Crystals of space group Amm2 that contain nitrogen: bulk modulus, density, longitudinal speed of sound and formation energy

Listed are 8 crystals of space group Amm2 that contain nitrogen with their bulk modulus, density, longitudinal speed of sound and formation energy, as calculated with PET-OMAD-S in UPET 0.3.1.

| crystal | bulk modulus (GPa) | density (g/cm³) | longitudinal speed of sound (km/s) | formation energy (eV/atom) |
|---|---|---|---|---|
| TiW2CN2 | 319.8 | 12.584 | 6.70 | -0.6130 |
| TaVWN3 | 330.7 | 12.991 | 6.72 | -1.0312 |
| TaNbN2 | 307.1 | 11.758 | 6.95 | -1.3581 |
| ZrNb3CN3 | 265.6 | 7.995 | 7.56 | -1.2512 |
| ZrTi2VN2 | 208.4 | 5.903 | 8.03 | -1.3033 |
| TaNbV4N6 | 313.7 | 8.567 | 8.11 | -1.2801 |
| Ti2NbCN2 | 256.1 | 6.371 | 8.58 | -1.4560 |
| Sc6Al3GaN10 | 211.3 | 4.532 | 9.71 | -1.5713 |

Longitudinal speed of sound and density tend to move in opposite directions, a higher longitudinal speed of sound mostly going with a lower density. Although the longitudinal speed of sound of TaVWN3 is higher than that of TiW2CN2 (6.72 km/s against 6.70 km/s), its density is higher (12.991 g/cm³ against 12.584 g/cm³). Among these crystals the longitudinal speed of sound is highest for Sc6Al3GaN10 (9.71 km/s) and lowest for TiW2CN2 (6.70 km/s).